This section turns to 9 sheets that contain lithium, whose band gap, ionisation energy and electron affinity were computed with HSE06@PBE as implemented in GPAW 26.7.0 and are listed in the table that follows. The crystal structures used in these calculations had previously been relaxed with PBE+D3(BJ).

```
crystal              form  band gap (eV)  ionisation energy (eV)  electron affinity (eV)
LiPH2O2          2 layers          6.777                    7.45                    0.67
Li4I2O       single layer          5.441                    6.66                    1.22
Li2TeO3      single layer          5.287                    6.48                    1.19
LiBiCl4      single layer          3.841                    8.12                    4.28
Li3AlGa2S6   single layer          3.811                    7.70                    3.89
LiIO4            4 layers          3.748                    9.76                    6.02
Li2ReCl6     single layer          2.924                    7.52                    4.59
NaLiNb2Br12  single layer          2.868                    7.45                    4.58
LiAuI4       single layer          1.534                    6.66                    5.13
```

Within this set, LiPH2O2 has the largest band gap, at 6.777 eV, whereas LiAuI4 has the smallest band gap, at 1.534 eV. The electron affinity and the band gap tend to run in opposite directions here: a larger electron affinity usually goes together with a smaller band gap. An exception can be seen in LiIO4 compared with NaLiNb2Br12, since LiIO4 has a larger electron affinity (6.02 eV as opposed to 4.58 eV) but a larger band gap (3.748 eV as opposed to 2.868 eV). The 4 crystals that contain oxygen have a mean band gap of 5.313 eV, while the remaining ones have a mean of 2.996 eV.